**Worked example: minimum direct gaps of crystals of space group R-3m**

Below you will find 16 crystals of space group R-3m, together with their minimum direct gaps. These numbers were calculated using Quantum ESPRESSO and LDA. Before these calculations, the crystal structures were relaxed with a different method, r2SCAN. The mean atomic mass is fixed by the formula alone, so it does not depend on the calculations.

```json
[
  {"crystal": "B", "minimum direct gap (eV)": 1.85, "mean atomic mass (u)": 11},
  {"crystal": "Li2HCl", "minimum direct gap (eV)": 3.78, "mean atomic mass (u)": 13},
  {"crystal": "SrCN2", "minimum direct gap (eV)": 3.89, "mean atomic mass (u)": 32},
  {"crystal": "ZrTiO4", "minimum direct gap (eV)": 1.75, "mean atomic mass (u)": 34},
  {"crystal": "ScGaN2", "minimum direct gap (eV)": 1.15, "mean atomic mass (u)": 36},
  {"crystal": "ZrGeO4", "minimum direct gap (eV)": 4.48, "mean atomic mass (u)": 38},
  {"crystal": "Ca2BrN", "minimum direct gap (eV)": 2.32, "mean atomic mass (u)": 44},
  {"crystal": "YSc2InN4", "minimum direct gap (eV)": 1.48, "mean atomic mass (u)": 44},
  {"crystal": "Ca3Ta2O8", "minimum direct gap (eV)": 3.97, "mean atomic mass (u)": 47},
  {"crystal": "KBiF4", "minimum direct gap (eV)": 4.62, "mean atomic mass (u)": 54},
  {"crystal": "Sr3Ta2O8", "minimum direct gap (eV)": 4.04, "mean atomic mass (u)": 58},
  {"crystal": "RbBiF4", "minimum direct gap (eV)": 4.60, "mean atomic mass (u)": 62},
  {"crystal": "CsICl2", "minimum direct gap (eV)": 2.35, "mean atomic mass (u)": 83},
  {"crystal": "LiBiTe2", "minimum direct gap (eV)": 1.05, "mean atomic mass (u)": 118},
  {"crystal": "CsBiTe2", "minimum direct gap (eV)": 1.09, "mean atomic mass (u)": 149},
  {"crystal": "CsPt2Te3", "minimum direct gap (eV)": 0.62, "mean atomic mass (u)": 151}
]
```

There is no clear link between the minimum direct gap and the mean atomic mass among these crystals. The largest minimum direct gap in this table is that of KBiF4, 4.62 eV, while the smallest is that of CsPt2Te3, 0.62 eV.